## Mean nearest-neighbour distance, density of states near the Fermi level and density of crystals that contain selenium from calculation

The table below collects the calculated mean nearest-neighbour distance, density of states near the Fermi level and density of 9 crystals that contain selenium, obtained with rev-vdW-DF2 in VASP. Unlike the other columns, the mean atomic mass comes from the formula, not from the calculations.

```
crystal             mean nearest-neighbour distance (Å)  DOS within 0.2 eV of the Fermi level (states/eV per atom)  mean atomic mass (u)  density (g/cm³)
Cd2SeS (Amm2)                                    2.6893                                                       0.06                  84.0            5.939
ReMoTe2Se2 (P-6m2)                               2.6278                                                       0.49                 115.9            8.319
MoSn2Se4S2 (P-3m1)                               2.6176                                                       0.23                  79.3            5.710
HfWSe4 (P3m1)                                    2.6132                                                       0.32                 113.0            8.274
NbMoSe4 (P-6m2)                                  2.5732                                                       0.47                  84.1            6.594
TiSe2 (P6_3mc)                                   2.5541                                                       0.35                  68.6            5.207
VMoSe4 (P-6m2)                                   2.5158                                                       0.27                  77.1            6.314
CuReSe2S2 (P3m1)                                 2.4097                                                       0.85                  78.6            7.213
Co2P2Se3S3 (R3)                                  2.2395                                                       0.21                  51.3            4.521
```

As a rule, the mean atomic mass tends to be higher where the mean nearest-neighbour distance is larger. An exception appears with Cd2SeS and HfWSe4. Although Cd2SeS has the larger mean nearest-neighbour distance (2.6893 Å against 2.6132 Å), its mean atomic mass of 84.0 u is lower than the 113.0 u of HfWSe4. Despite almost equal mean nearest-neighbour distances, 2.6176 Å for MoSn2Se4S2 and 2.6132 Å for HfWSe4, the two differ clearly in mean atomic mass: 79.3 u against 113.0 u. At the top of the range in mean nearest-neighbour distance stands Cd2SeS with 2.6893 Å, while Co2P2Se3S3, with 2.2395 Å, sits at the bottom.